### Computed ionisation energy and mean nearest-neighbour distance of selected films with (110) faces

The table below gives the ionisation energy and mean nearest-neighbour distance of 8 films with (110) faces, calculated with r2SCAN in VASP.

| crystal | crystal structure | film | ionisation energy (eV) | mean nearest-neighbour distance (Å) |
|---|---|---|---|---|
| Ca2AuN(110) | Cmcm | 10.3 Å | 2.505 | 2.446 |
| YPtBi(110) | half-Heusler | 4.8 Å | 3.465 | 2.712 |
| SrSe(110) | rock salt | 8.8 Å | 4.366 | 3.018 |
| Al3As2P(110) | – | 12 Å, P at the surface | 5.635 | 2.393 |
| GaP(110) | zinc blende | 5.8 Å | 5.648 | 2.334 |
| NaNO2(110) | Imm2 | 5.9 Å | 6.077 | 1.539 |
| PbO2(110) | rutile | 14.1 Å | 7.782 | 2.140 |
| SnO2(110) | rutile | 13.5 Å | 7.822 | 2.027 |

Of all entries, NaNO2(110) shows the smallest mean nearest-neighbour distance, 1.539 Å, while SrSe(110) shows the largest, 3.018 Å. On the whole, the ionisation energy and the mean nearest-neighbour distance move in opposite directions: a higher ionisation energy mostly goes with a smaller mean nearest-neighbour distance. For SrSe(110) and Ca2AuN(110), the relation is reversed. The ionisation energy of SrSe(110) is higher (4.366 eV against 2.505 eV), but its mean nearest-neighbour distance is larger (3.018 Å against 2.446 Å).